### Calculated ionisation energy and band gap across films with (110) faces that contain sulfur

Covered here: 16 films with (110) faces that contain sulfur, each with its ionisation energy and band gap as calculated by LDA in GPAW. Prior to these calculations, PBEsol was used to relax the structures.

| crystal | crystal structure | film | ionisation energy (eV) | band gap (eV) |
|---|---|---|---|---|
| Hf3Sn3Te2S10(110) | – | 8 Å, Te at the surface | 5.804 | 0.26 |
| Hg3SeS2(110) | – | 12 Å, Se at the surface | 5.478 | 0.28 |
| HgS(110) | – | 10 Å, S at the surface | 5.722 | 0.46 |
| Cd2SeS(110) | P4/mmm | 5.5 Å | 5.509 | 0.51 |
| TiSnS4(110) | Imma | 5.0 Å | 6.196 | 0.66 |
| Hf3Sn3Se2S10(110) | – | 8 Å, Se at the surface | 6.234 | 0.66 |
| Hf3Sn3S10O2(110) | – | 8 Å, O at the surface | 6.099 | 0.69 |
| HfSnS4(110) | – | 8 Å, S at the surface | 6.367 | 0.82 |
| SnS(110) | Pnma | 5.6 Å | 5.389 | 0.83 |
| Pb2SeS(110) | P4/mmm | 12.0 Å | 4.557 | 0.92 |
| Hg2SeS(110) | Pmc2_1 | 3.7 Å | 5.465 | 0.97 |
| CdS(110) | zinc blende | 12.4 Å | 6.175 | 1.33 |
| AgGaS2(110) | I-42d | 10.0 Å | 6.158 | 1.59 |
| Zn2SeS(110) | – | 8 Å, S at the surface | 6.093 | 1.86 |
| RbInS2(110) | I-42d | 10.4 Å | 5.335 | 1.93 |
| ZnS(110) | zinc blende | 9.5 Å | 6.267 | 2.34 |

In this set, knowing the band gap of a crystal says little about its ionisation energy.